This table holds calculated lattice parameter a, net spin moment per atom and density for 6 crystals of space group Pmmn. The calculations used r2SCAN as implemented in VASP 6.6.1. Mean atomic mass: from the formula, not computed.

```
crystal   a (Å)  net moment per atom (μB)  density (g/cm³)  mean atomic mass (u)
LiV2O5   3.5711                       0.1            3.412                    24
NaV2O5   3.5937                       0.1            3.513                    26
RbV2O5   3.6816                       0.1            3.580                    33
CaMnO2   3.2529                       1.2            4.273                    32
LiMnO2   2.7985                       0.0            4.283                    23
CoSi     2.7556                       0.3            6.598                    44
```

Where the mean atomic mass is higher, the net spin moment per atom is usually larger too. RbV2O5 runs against this: its mean atomic mass is higher than that of CaMnO2 (33 u against 32 u), yet its net spin moment per atom is smaller (0.1 μB against 1.2 μB). The 3 crystals that contain vanadium have a mean net spin moment per atom of 0.1 μB, the others one of 0.5 μB. Of all entries, CaMnO2 shows the largest net spin moment per atom (1.2 μB) and LiMnO2 the smallest net spin moment per atom (0.0 μB).